### Computed density and Fermi velocity across crystals of space group Imm2

For 7 crystals of space group Imm2, the density and Fermi velocity were calculated with r2SCAN, using VASP 6.6.1, and the results are collected in the table.

```
crystal	density (g/cm³)	mean Fermi velocity (×10⁵ m/s)
WMoN2	12.5	6.0
TaWN2	15.5	5.6
TaMoN2	12.1	5.0
VWN2	11.6	3.9
Hf2GeC	12.0	3.5
TiMoP2	5.8	2.8
TaCrN2	11.3	2.7
```

In most pairs of crystals, the one with the higher Fermi velocity also has the higher density. WMoN2 and TaWN2 go against this tendency: WMoN2 has the higher Fermi velocity (6.0 ×10⁵ m/s against 5.6 ×10⁵ m/s), yet its density is lower, 12.5 g/cm³ against 15.5 g/cm³.